We worked through 12 crystals of three elements in the unnamed plane-wave code, computing the electronic permittivity and minimum optical phonon frequency of each with PBEsol, and the results went into the table below.

```
crystal          structure  electronic relative permittivity  min. optical phonon at Γ (cm⁻¹)
SrCa2O3               Immm                             3.872                             −193
PbTiO3    cubic perovskite                             8.598                             −153
Ba4CdO5               I4/m                             4.723                             −153
Hf3Si3N8               P-6                             5.613                              −93
Si2CN4              P2_1/m                             4.823                              −64
Cs2ZrCl6             Fm-3m                             3.056                               44
NbAlO4                 P-1                             4.535                               81
PbZrO3                 R3m                             6.007                               84
MgBe2As2             P-3m1                            10.809                               97
Al3Ga2P5                C2                             9.175                              117
Si5GeN8                 Pm                             4.442                              151
Al5B3N8                 Pm                             4.879                              151
```

For Si2CN4 and Al5B3N8 the electronic permittivity was practically the same (4.823 and 4.879), while the minimum optical phonon frequency was not, with −64 cm⁻¹ for Si2CN4 and 151 cm⁻¹ for Al5B3N8. Knowing the electronic permittivity of a crystal in this set told us little about its minimum optical phonon frequency. The 3 crystals that contain aluminium had a mean minimum optical phonon frequency of 116 cm⁻¹, compared with −31 cm⁻¹ for the others. A negative entry in the phonon table was our way of marking an imaginary frequency. We took any such entry to mean the structure was not stable in this form.